### Computed values of density and mean nearest-neighbour distance for crystals that contain sulfur

For 8 crystals that contain sulfur, the density and mean nearest-neighbour distance were computed at the PET-OMat-S level with UPET. The results are collected in the table.

```
crystal            density (g/cm³)  mean nearest-neighbour distance (Å)
SnPb5Se2S4 (P1)               7.19                               2.9509
LuAgS2 (I4_1/amd)             6.73                               2.6887
Cd2SeS (Pmn2_1)               4.98                               2.5995
Mn2S3 (R-3c)                  4.46                               2.3247
MgCd2SeS2 (Imm2)              4.13                               2.5221
MgZn2S3 (Cm)                  3.29                               2.3729
Cu2SeC2SN2 (Pm)               3.21                               1.4979
MgSO4 (Cmcm)                  2.89                               1.5749
```

Where the density is higher, the mean nearest-neighbour distance is, as a rule, larger too. An exception is formed by Mn2S3 and MgCd2SeS2: the density of Mn2S3 (4.46 g/cm³) is higher than that of MgCd2SeS2 (4.13 g/cm³), yet its mean nearest-neighbour distance (2.3247 Å) is smaller than that of MgCd2SeS2 (2.5221 Å).

Averaged over the 3 crystals that contain magnesium, the density is 3.44 g/cm³. For the other crystals the average is 5.31 g/cm³. Of all entries, the density is highest for SnPb5Se2S4 (7.19 g/cm³) and lowest for MgSO4 (2.89 g/cm³).